**Crystals of four elements: maximum atomic spin moment and band gap on the k-point mesh**

The table covers 15 crystals of four elements. Its columns give the maximum atomic spin moment and band gap on the k-point mesh, as calculated with r2SCAN in VASP. The crystal structures had been relaxed with PBE+U before these calculations. A gap below 0.1 eV counts as zero. The mean atomic mass depends only on the formula. The calculations do not affect it.

| crystal | structure | max. spin moment of an atom (μB) | gap on the k-point mesh (eV) | mean atomic mass (u) |
|---|---|---|---|---|
| Na4CoP2O8 | P-1 | 2.69 | 1.8 | 22.72 |
| SrLa2NiO5 | I4/mcm | 1.54 | 1.1 | 56.01 |
| KV2InF10 | Pmma | 1.86 | 1.7 | 31.84 |
| Sr2VCo2F12 | P-1 | 2.79 | 0.2 | 33.65 |
| Na14MnNiO9 | P3 | 4.38 | 0.8 | 23.18 |
| NaV6Au2O12 | P-3 | 1.59 | 0.0 | 43.55 |
| Cs2RbCoF5 | P4/mbm | 2.71 | 2.0 | 56.13 |
| K3Cr2O2F7 | C2/c | 2.07 | 0.6 | 27.59 |
| CaMnNiO4 | Pmmn | 2.88 | 0.4 | 31.10 |
| Na8Li6Fe2O9 | P1 | 3.52 | 0.0 | 19.25 |
| KV3Ge2O9 | P6_3/mmc | 1.85 | 0.5 | 32.08 |
| MgMn3Zn4O8 | Cm | 4.44 | 0.0 | 36.16 |
| CaMn3Ir4O12 | Im-3 | 3.94 | 0.0 | 58.29 |
| Mg3VGaO6 | Cm | 1.89 | 0.0 | 26.32 |
| V3PbO4F6 | Fm-3m | 1.13 | 0.0 | 38.43 |

No clear link between the maximum atomic spin moment and the mean atomic mass appears in these data. With a maximum atomic spin moment of 2.69 μB, Na4CoP2O8 is close to Cs2RbCoF5 at 2.71 μB. Yet the mean atomic mass of Na4CoP2O8 is 22.72 u, against 56.13 u for Cs2RbCoF5.